The work function and surface energy of films with (11-20) faces

For 9 films with (11-20) faces, the work function and surface energy were calculated with PBEsol in GPAW. The values are collected in the following table.

```
crystal         crystal structure    film  work function (eV)  surface energy (J/m²)
NiS(11-20)                    R3m  14.1 Å                5.25                    0.8
AgAu2(11-20)                P-3m1   4.3 Å                4.92                    1.3
SnGeSiC(11-20)                R3m   9.3 Å                4.54                    1.2
PdSb(11-20)             NiAs type   4.1 Å                4.29                    0.7
FeCo(11-20)               WC type   3.6 Å                4.27                    2.7
Sn2PbS3(11-20)              P-3m1   6.1 Å                4.05                    0.6
Tl(11-20)                     hcp   5.2 Å                3.83                    0.4
TiS(11-20)                WC type   9.7 Å                3.64                    2.0
AlWN2(11-20)                 P3m1   4.5 Å                3.48                    1.8
```

The work function and the surface energy show no clear relation in this table. The largest work function in the table belongs to NiS(11-20) (5.25 eV), the smallest to AlWN2(11-20) (3.48 eV).